## Densities of states near the Fermi level for a set of crystals that contain silver

Listed here are the densities of states near the Fermi level of 11 crystals that contain silver, as obtained from WC calculations run in FLEUR. We took the crystal structures from an earlier relaxation with PBEsol. Unlike the other columns, the mean atomic mass is taken from the formula, not from the calculations.

```
crystal      structure  DOS within 0.2 eV of the Fermi level (states/eV per atom)  mean atomic mass (u)
AgW               Cmmm                                                      0.654                   146
NbAg              Cmmm                                                      0.947                   100
ZnAg         CsCl type                                                      0.242                    87
Zn2Ag           I4/mcm                                                      0.291                    80
AgMo7             C2/m                                                      0.681                    97
Zr3Ag3Hg2         Pmm2                                                      0.621                   125
AgMo              Cmmm                                                      0.693                   102
Al4Ag           I4/mmm                                                      0.331                    43
NiCu2Ag3Sn2        R3m                                                      0.365                    93
Ni2CuAgSn4        P2/m                                                      0.409                    95
AgSn2             R-3m                                                      0.528                   115
```

Of the crystals in the table, NbAg has the highest density of states near the Fermi level (0.947 states/eV per atom) and ZnAg the lowest (0.242 states/eV per atom). Crystals with a higher density of states near the Fermi level mostly have a higher mean atomic mass as well. One exception is NbAg. Its density of states near the Fermi level is higher than that of AgW (0.947 states/eV per atom against 0.654 states/eV per atom), and still its mean atomic mass, at 100 u, is lower than that of AgW, at 146 u. AgMo7 and AgSn2 form a further exception. Of the two, AgMo7 has the higher density of states near the Fermi level, 0.681 states/eV per atom versus 0.528 states/eV per atom for AgSn2. Its mean atomic mass, however, is lower: 97 u for AgMo7 and 115 u for AgSn2.